## Effective hole mass and minimum direct gap across crystals that contain bismuth

Calculated values of effective hole mass and minimum direct gap for 16 crystals that contain bismuth follow. All runs used PBE in GPAW.

```
crystal     structure  hole mass (mₑ)  minimum direct gap (eV)
K2CuBiCl6       Fm-3m             0.5                      1.7
NaMnBi         P4/nmm             0.3                      0.5
TaBiSe4        I4_1/a             0.5                      0.5
ScBiSeO2         I4mm             0.5                      1.9
Ca2Mg4Bi3P         Cm             0.2                      0.5
BiF3            Fm-3m             1.9                      4.1
LaFe2BiO6          R3             2.9                      0.9
LiBiO2       I4_1/amd             0.2                      0.5
KTi2BiO6         Amm2             1.6                      3.0
LaAl2BiO6       P-3m1             2.0                      2.5
CaMg2BiP         P3m1             0.2                      0.6
BiSbTe2Se          Cm             0.3                      0.4
BiSbTe2S         C2/m             0.4                      0.4
Sr2BiAsO6        I4/m             1.0                      2.3
Ag6BiSbSe6         R3             0.5                      1.2
Ti3Bi4O12        C2/m             1.7                      2.5
```

Effective hole mass and minimum direct gap mostly rise together here. One exception: LaFe2BiO6 has a larger effective hole mass than KTi2BiO6 (2.9 mₑ against 1.6 mₑ), while its minimum direct gap is smaller (0.9 eV against 3.0 eV).